# Calculated elastic constant C12, shear modulus and formation energy of crystals that contain palladium

With LDA in SIESTA, the elastic constant C12, shear modulus and formation energy were calculated for 10 crystals that contain palladium, and the table collects the results.

| crystal | structure | C12 (GPa) | shear modulus (GPa) | formation energy (eV/atom) |
|---|---|---|---|---|
| PdIr3 | Cu3Au type | 284 | 158.7 | 0.1806 |
| NiPd3 | Cu3Au type | 203 | 71.6 | 0.0487 |
| PdPt3 | Cu3Au type | 271 | 76.2 | −0.0281 |
| Pd2NCl | P-4m2 | 62 | 18.6 | −0.1671 |
| PdTe | NiAs type | 116 | 26.7 | −0.3009 |
| PdTe2 | Pa-3 | 77 | 31.7 | −0.3219 |
| PdS | NiAs type | 166 | 9.3 | −0.3827 |
| TaPd | P4/nmm | 267 | 69.7 | −0.3851 |
| Li2AuPd | Heusler | 87 | 36.9 | −0.5328 |
| Al2AuPd | Heusler | 154 | 42.7 | −0.6676 |

The elastic constant C12 of PdIr3, 284 GPa, is the highest in the table, and that of Pd2NCl, 62 GPa, is the lowest. The elastic constant C12 and the shear modulus tend to increase together across the table. A counterexample is PdS, whose elastic constant C12 of 166 GPa is higher than the 77 GPa of PdTe2, while its shear modulus, 9.3 GPa, is lower than the 31.7 GPa found for PdTe2.